Listed here are the work function and density of states near the Fermi level of 8 films that contain zirconium. Each value was computed with rev-vdW-DF2 in VASP. The structures were relaxed with PBEsol before these calculations.

| crystal | crystal structure | film | work function (eV) | DOS within 0.2 eV of the Fermi level (states/eV per atom) |
|---|---|---|---|---|
| Zr3Ti2B10(11-20) | – | 8 Å, Ti at the surface | 4.805 | 0.48 |
| ZrCo2Si2(100) | I4/mmm | 3.7 Å | 4.803 | 0.89 |
| Zr3Hf2B10(11-20) | – | 8 Å, Hf at the surface | 4.560 | 0.46 |
| ZrB2(11-20) | – | 8 Å, Zr at the surface | 4.232 | 0.46 |
| ZrN(10-10) | NiAs type | 11.0 Å | 4.187 | 0.37 |
| ZrTiSi2(100) | Pmn2_1 | 7.4 Å | 3.973 | 0.62 |
| Sc2Zr3B10(11-20) | – | 8 Å, Sc at the surface | 3.957 | 0.41 |
| Zr2AsN(110) | – | 8 Å, As at the surface | 3.755 | 0.52 |

The density of states near the Fermi level is highest for ZrCo2Si2(100) (0.89 states/eV per atom) and lowest for ZrN(10-10) (0.37 states/eV per atom). Knowing the work function of a crystal here says little about its density of states near the Fermi level. Crystals that contain boron, 4 of them, have a mean density of states near the Fermi level of 0.45 states/eV per atom. The remaining ones have a mean of 0.60 states/eV per atom.